The following table summarises the electron affinity, ionisation energy and band gap of 8 films that contain magnesium, each calculated with vdW-DF-cx as implemented in SIESTA 5.4.2. We did not relax the structures again. They had already been relaxed with PBEsol.

| crystal | crystal structure | film | electron affinity (eV) | ionisation energy (eV) | band gap (eV) |
|---|---|---|---|---|---|
| MgTaNbO6(100) | P-42_1m | 7.1 Å | 5.06 | 7.78 | 2.7 |
| MgZnSe2(10-10) | P6_3mc | 10.6 Å | 4.57 | 6.19 | 1.6 |
| MgS2(11-20) | R-3m | 3.9 Å | 3.78 | 5.57 | 1.8 |
| MgZn3O4(010) | Cm | 4.9 Å | 3.72 | 5.80 | 2.1 |
| MgZnO2(010) | C2/m | 7.5 Å | 3.49 | 4.44 | 0.9 |
| MgZn2CdS4(11-20) | R3m | 9.8 Å | 3.39 | 5.92 | 2.5 |
| Mg2Be4P3N(010) | Cm | 7.0 Å | 3.34 | 4.79 | 1.4 |
| Mg3P2(11-20) | P-3m1 | 12.4 Å | 3.11 | 4.16 | 1.1 |

Looking down the table, one sees that the electron affinity mostly follows the ionisation energy: crystals with a higher ionisation energy usually have a larger electron affinity. A comparison of MgZn2CdS4(11-20) with MgS2(11-20) runs against this tendency: MgZn2CdS4(11-20) has a higher ionisation energy (5.92 eV against 5.57 eV), and yet its electron affinity, 3.39 eV, is smaller than the 3.78 eV of MgS2(11-20). The electron affinity is largest for MgTaNbO6(100) (5.06 eV) and smallest for Mg3P2(11-20) (3.11 eV).